**Distance to the site's neighbours, substitution energy and change in volume per atom in a set of point defects in crystals that contain nitrogen**

The table below lists the distance to the site's neighbours, substitution energy and change in volume per atom of 17 point defects in crystals that contain nitrogen, calculated with MACE-MPA-0 in MACE 0.3.16.

| crystal | crystal structure | defect | mean distance to neighbours (Å) | substitution energy (eV) | change in volume (%) |
|---|---|---|---|---|---|
| ScAlN2 | R-3m | Se-doped, cell of 28 atoms | 2.425 | 3.54 | 5.78 |
| Hf3Pb3N8 | Imm2 | S-doped, cell of 28 atoms | 2.621 | -0.64 | 4.20 |
| ZnSiN2 | R3m | S-doped, cell of 28 atoms | 2.142 | 1.38 | 3.93 |
| Hf3CN2 | P-3m1 | S-doped, cell of 24 atoms | 2.435 | 2.16 | 3.29 |
| Si5GeN8 | Pm | Al-doped, cell of 28 atoms | 1.833 | 0.85 | 1.44 |
| Mg4ZrN4 | P-43m | Na-doped, cell of 36 atoms | 2.256 | 1.64 | 1.34 |
| Ti4CN3 | P4/mmm | B-doped, cell of 32 atoms | 2.171 | 2.59 | 1.21 |
| Zr4Al2CN | P-3m1 | B-doped, cell of 32 atoms | 2.336 | 0.98 | 0.78 |
| Ba3NaN | P6_3/mmc | C-doped, cell of 30 atoms | 2.817 | 2.74 | 0.66 |
| Ti2AlN | P6_3/mmc | C-doped, cell of 32 atoms | 2.098 | 1.80 | 0.53 |
| HfTaNb4N6 | Amm2 | C-doped, cell of 24 atoms | 2.216 | 1.54 | 0.42 |
| Sc2InN3 | Immm | O-doped, +2.4% biaxial strain in the (001) plane, cell of 30 atoms | 2.364 | -3.04 | 0.35 |
| In2AsN | R3m | O-doped, −2% biaxial strain in the (0001) plane, cell of 28 atoms | 2.399 | -2.74 | 0.15 |
| In2PN | P3m1 | C-doped, cell of 36 atoms | 2.253 | 1.54 | 0.07 |
| Mg2SiSnN4 | I-4 | Zn-doped, cell of 32 atoms | 2.084 | 1.51 | -0.36 |
| Hf5C3N2 | R-3m | O-doped, cell of 30 atoms | 2.376 | -3.44 | -0.43 |
| YSc7N8 | P2/m | O-doped, cell of 32 atoms | 2.309 | -3.42 | -0.52 |

Within this set, the change in volume per atom shows no evident dependence on the distance to the site's neighbours. The crystals C-doped Ba3NaN and Al-doped Si5GeN8 mark the two ends of the range in distance to the site's neighbours, with 2.817 Å and 1.833 Å, respectively. The defect energies are given for neutral defects, with atoms exchanged with the pure elements.